The table below lists the band gap and formation energy of 11 crystals that contain tellurium, calculated with r2SCAN in VASP.

| crystal | band gap (eV) | formation energy (eV/atom) |
|---|---|---|
| CaTeO4 (I4_1/a) | 2.932 | -1.96 |
| Ca2TeSe (R3m) | 3.055 | -1.81 |
| MgPb2TeO6 (Fm-3m) | 3.315 | -1.68 |
| Ba2GeTeSe2S (Pm) | 1.560 | -1.53 |
| Cd2Pb3TeSe4 (Cm) | 0.609 | -0.60 |
| NaLiBi2Te4 (I-4m2) | 0.563 | -0.59 |
| MnPb3Te2Se2 (Pm) | 0.760 | -0.58 |
| Zn3Te2Se (C222) | 0.849 | -0.48 |
| Zn4CdTe4Se (R-3m) | 0.000 | -0.29 |
| NiTeSe (P3m1) | 0.000 | -0.27 |
| Ge4Sn3Te6Se (Cm) | 0.447 | -0.14 |

The highest formation energy in the table belongs to Ge4Sn3Te6Se, at -0.14 eV/atom, while the lowest is that of CaTeO4, at -1.96 eV/atom. On the whole, the formation energy is lower where the band gap is larger. The tendency does not hold for MgPb2TeO6 and CaTeO4. The band gap is 3.315 eV for MgPb2TeO6 and 2.932 eV for CaTeO4, but the formation energy of MgPb2TeO6, -1.68 eV/atom, is higher than the -1.96 eV/atom of CaTeO4.